### Comparing minimum optical phonon frequency, density and formation energy across crystals that contain caesium

The table gives calculated minimum optical phonon frequency, density and formation energy for 7 crystals that contain caesium. The calculations were done in MACE 0.3.16 at the MACE-MPA-0 level.

<table>
<tr><th>crystal</th><th>structure</th><th>min. optical phonon at Γ (cm⁻¹)</th><th>density (g/cm³)</th><th>formation energy (eV/atom)</th></tr>
<tr><td>CsInSO</td><td>Pmm2</td><td>22</td><td>4.355</td><td>−1.0791</td></tr>
<tr><td>CsGaSO</td><td>Pmm2</td><td>28</td><td>4.279</td><td>−1.1496</td></tr>
<tr><td>CsCaI3</td><td>Cmcm</td><td>29</td><td>3.993</td><td>−1.7658</td></tr>
<tr><td>CsGaSeO</td><td>Pmm2</td><td>31</td><td>4.718</td><td>−1.1508</td></tr>
<tr><td>CsAlSO</td><td>Pmm2</td><td>37</td><td>3.763</td><td>−1.5490</td></tr>
<tr><td>CsLiI2</td><td>P-3m1</td><td>42</td><td>3.942</td><td>−1.4180</td></tr>
<tr><td>CsLiNb2O6</td><td>R3m</td><td>102</td><td>4.850</td><td>−2.4473</td></tr>
</table>

CsLiNb2O6 comes out with the highest minimum optical phonon frequency in the table, 102 cm⁻¹, while CsInSO has the lowest, 22 cm⁻¹. In general, the minimum optical phonon frequency goes down as the formation energy goes up, although not in every case. This does not hold for CsLiI2 and CsCaI3, though: the formation energy of CsLiI2 is higher (−1.4180 eV/atom compared with −1.7658 eV/atom), yet its minimum optical phonon frequency is higher than that of CsCaI3 (42 cm⁻¹ compared with 29 cm⁻¹). We can follow a single element down its group in CsAlSO 37 cm⁻¹, CsGaSO 28 cm⁻¹, CsInSO 22 cm⁻¹. The minimum optical phonon frequency decreases at each step.